The following values of formation energy, maximum zone-centre phonon frequency without LO shift and lattice parameter a were calculated for 6 crystals of space group P6_3/mmc that contain mercury with MACE-MPA-0, using MACE 0.3.16. No calculation is involved in the mean atomic mass, which is determined by the formula.

```
crystal	formation energy (eV/atom)	mean atomic mass (u)	max. phonon at Γ, no LO shift (cm⁻¹)	a (Å)
Nb2Hg	0.239	129	174.5	4.79
InHgO2	-1.094	87	476.2	3.32
LiHgSn	-0.186	109	226.5	4.96
GdAlHg	-0.455	128	263.8	4.68
GdTlHg	-0.322	187	115.5	5.08
GdCdHg	-0.401	157	136.1	4.97
```

As a rule, though with exceptions, the crystals with a larger lattice parameter a have a lower maximum zone-centre phonon frequency without LO shift. The tendency does not hold for LiHgSn and Nb2Hg. Although LiHgSn has the larger lattice parameter a, 4.96 Å compared with 4.79 Å, its maximum zone-centre phonon frequency without LO shift of 226.5 cm⁻¹ is higher than the 174.5 cm⁻¹ of Nb2Hg.

The mean maximum zone-centre phonon frequency without LO shift is 171.8 cm⁻¹ among the 3 crystals that contain gadolinium and 292.4 cm⁻¹ among the others. The maximum zone-centre phonon frequency without LO shift ranges from 115.5 cm⁻¹ for GdTlHg to 476.2 cm⁻¹ for InHgO2.